Below are effective electron mass and formation energy of 8 crystals of space group Pm. None of the values is measured. They were computed in VASP 6.6.1 with PBEsol. The formula determines the mean atomic mass. No calculation was involved.

| crystal | electron mass (mₑ) | formation energy (eV/atom) | mean atomic mass (u) |
|---|---|---|---|
| Mg2Zn2Te3S | 0.124 | -0.630 | 74 |
| Zr2SiGeO8 | 0.532 | -2.780 | 34 |
| Al3Ga3In2N8 | 0.181 | -0.749 | 39 |
| ZnCd4HgS6 | 0.094 | -0.566 | 76 |
| Zn2BeHgTe4 | 0.091 | -0.279 | 106 |
| Al6Sb5As | 0.133 | -0.147 | 70 |
| BaCaZrHfO6 | 0.636 | -3.411 | 54 |
| Sc3Al3GaBN8 | 0.323 | -1.255 | 26 |

Al6Sb5As has the highest formation energy in the table: -0.147 eV/atom. BaCaZrHfO6 has the lowest: -3.411 eV/atom. Sorting by effective electron mass roughly reverses the order by formation energy. The crystals with a larger effective electron mass mostly show a lower formation energy.

The trend fails for Al6Sb5As and ZnCd4HgS6. By effective electron mass, Al6Sb5As is ahead: 0.133 mₑ against 0.094 mₑ. By formation energy, the result is higher for Al6Sb5As: -0.147 eV/atom against -0.566 eV/atom. Split the table by whether the crystals contain zinc. The 3 that do average -0.492 eV/atom in formation energy. The rest average -1.668 eV/atom.